# Results for crystals that contain indium: density of states near the Fermi level and formation energy

For 7 crystals that contain indium we calculated the density of states near the Fermi level and formation energy with PBE in CP2K 2026.2, and the results are in the table below.

<table>
<tr><th>crystal</th><th>DOS within 0.2 eV of the Fermi level (states/eV per atom)</th><th>formation energy (eV/atom)</th></tr>
<tr><td>InS (rock salt)</td><td>0.512</td><td>-0.4458</td></tr>
<tr><td>In3Sb2P (P3m1)</td><td>0.065</td><td>-0.1231</td></tr>
<tr><td>LiInSe (P4/mmm)</td><td>0.365</td><td>-0.5108</td></tr>
<tr><td>InAuSn (I4mm)</td><td>0.519</td><td>-0.0329</td></tr>
<tr><td>TiInO3 (cubic perovskite)</td><td>0.276</td><td>-2.0450</td></tr>
<tr><td>InPt5Pb (P4/mmm)</td><td>0.486</td><td>-0.1592</td></tr>
<tr><td>GaIn2SbN4 (Cm)</td><td>0.112</td><td>0.2348</td></tr>
</table>

Sorting by density of states near the Fermi level does not bring the formation energy into any recognisable order. In terms of density of states near the Fermi level, In3Sb2P sits at the low end with 0.065 states/eV per atom and InAuSn at the high end with 0.519 states/eV per atom.